For 6 crystals of two elements, we compute the band gaps with LDA, using GPAW, and collect the results in the table below. The crystal structures come from an earlier relaxation with PBE. The formula of each crystal fixes its mean atomic mass, so this column is not a result of the calculations.

| crystal | band gap (eV) | mean atomic mass (u) |
|---|---|---|
| NaF (rock salt) | 5.72 | 21.0 |
| Si3Ge (Pmma) | 0.39 | 39.2 |
| TiAs (P6_3/mmc) | 0.00 | 61.4 |
| Cu2As (P4/nmm) | 0.00 | 67.3 |
| SiSn (Pmma) | 0.00 | 73.4 |
| Si5Ge3 (Pm) | 0.31 | 44.8 |

Most crystals follow one pattern here: the higher the mean atomic mass, the smaller the band gap.

LDA usually gives band gaps that are smaller than the measured values.